The longitudinal speed of sound, bulk modulus, formation energy and volume per atom of 6 crystals of space group P-3m1 were computed in UPET at the PET-OMAD-S level and are listed here.

```
crystal	longitudinal speed of sound (km/s)	bulk modulus (GPa)	formation energy (eV/atom)	volume per atom (Å³)
Al2Ru3Si	6.65	221.53	-0.7194	12.8
ZrTi2Os3	5.14	222.83	-0.5717	15.3
W3Mo5N8	7.23	355.32	-0.5482	9.9
Zr2TiOs3	5.01	213.92	-0.5216	16.3
BaGa2Au3	2.97	69.35	-0.4699	21.7
Ba3ZnCd2	2.70	23.04	-0.2218	34.6
```

In most pairs, the crystal with the larger volume per atom has the lower bulk modulus. ZrTi2Os3 and Al2Ru3Si run against this tendency: ZrTi2Os3 has the larger volume per atom (15.3 Å³ against 12.8 Å³), yet its bulk modulus is higher, 222.83 GPa against 221.53 GPa. W3Mo5N8 has the highest bulk modulus, 355.32 GPa, while Ba3ZnCd2 has the lowest, 23.04 GPa.